## Films with (11-20) faces: ionisation energy and mean nearest-neighbour distance

The table below lists the ionisation energy and mean nearest-neighbour distance of 10 films with (11-20) faces, calculated with PBEsol in GPAW 26.7.0.

| crystal | crystal structure | film | ionisation energy (eV) | mean nearest-neighbour distance (Å) |
|---|---|---|---|---|
| VGaC2(11-20) | P6_3mc | 8.3 Å | 4.54 | 1.893 |
| YAlO3(11-20) | R-3c | 5.3 Å | 6.39 | 1.916 |
| InBP2(11-20) | R3m | 3.6 Å | 5.40 | 2.037 |
| Sc2CS(11-20) | P3m1 | 5.6 Å | 3.55 | 2.147 |
| MgZn3S4(11-20) | P3m1 | 3.8 Å | 6.42 | 2.259 |
| GeS(11-20) | R3m | 5.6 Å | 4.65 | 2.346 |
| ZnHgSeS(11-20) | R3m | 8.1 Å | 5.72 | 2.365 |
| Cd2SeS(11-20) | P3m1 | 4.2 Å | 6.02 | 2.474 |
| GeSnTeS(11-20) | R3m | 4.2 Å | 4.85 | 2.559 |
| CdSe(11-20) | wurtzite | 6.4 Å | 5.84 | 2.581 |

The ionisation energy ranges from 3.55 eV for Sc2CS(11-20) to 6.42 eV for MgZn3S4(11-20). No clear relation between the mean nearest-neighbour distance and the ionisation energy is apparent in this table. VGaC2(11-20) and YAlO3(11-20) have nearly the same mean nearest-neighbour distance (1.893 Å and 1.916 Å) but clearly different values of the ionisation energy (4.54 eV and 6.39 eV).